**Calculated onset of strong absorption and extinction coefficient at 193 nm of crystals of three elements**

Listed below are the calculated onset of strong absorption and extinction coefficient at 193 nm of 8 crystals of three elements. All values come from r2SCAN (shifted to the PBE0 gap) calculations carried out in VASP.

<table>
<tr><th>crystal</th><th>structure</th><th>onset of absorption above 10 per μm (eV)</th><th>extinction coefficient at 193 nm</th></tr>
<tr><td>Al2AsN</td><td>Cm</td><td>3.987</td><td>2.256</td></tr>
<tr><td>Al6AsN5</td><td>P31m</td><td>5.663</td><td>1.138</td></tr>
<tr><td>GaCuSe2</td><td>I-42d</td><td>3.057</td><td>1.596</td></tr>
<tr><td>Ca3SiO</td><td>Pm-3m</td><td>1.233</td><td>1.897</td></tr>
<tr><td>AlCuS2</td><td>R3m</td><td>3.641</td><td>0.971</td></tr>
<tr><td>W3MoO12</td><td>I4mm</td><td>3.274</td><td>1.443</td></tr>
<tr><td>Ca3SnO</td><td>Pm-3m</td><td>1.126</td><td>1.796</td></tr>
<tr><td>Al6As5N</td><td>P31m</td><td>3.998</td><td>2.909</td></tr>
</table>

Within this table, the extinction coefficient at 193 nm and the onset of strong absorption appear to be unrelated. The extinction coefficient at 193 nm ranges from 0.971 for AlCuS2 to 2.909 for Al6As5N.